### Volume per atom and density of crystals of space group Pmmm that contain tungsten

I calculated the volume per atom and density of 6 crystals of space group Pmmm that contain tungsten with WC, using SIESTA, and collected the results in the table below. The mean atomic mass is not a result of the calculations. It follows directly from each formula.

```
crystal  mean atomic mass (u)  volume per atom (Å³)  density (g/cm³)
HfRu2W                    141                 15.74           14.884
HfNi2W                    120                 14.02           14.204
HfWSiGe                   116                 16.23           11.843
HfWO4                      71                 11.85            9.959
W3MoO12                    52                 13.86            6.288
NbWO5                      51                 13.52            6.257
```

Crystals with a larger volume per atom mostly have a higher mean atomic mass as well. This does not hold for HfWSiGe and HfRu2W: HfWSiGe has the larger volume per atom of the two, 16.23 Å³ against 15.74 Å³, and still the lower mean atomic mass, 116 u against 141 u. The volume per atom is largest for HfWSiGe, at 16.23 Å³, and smallest for HfWO4, at 11.85 Å³.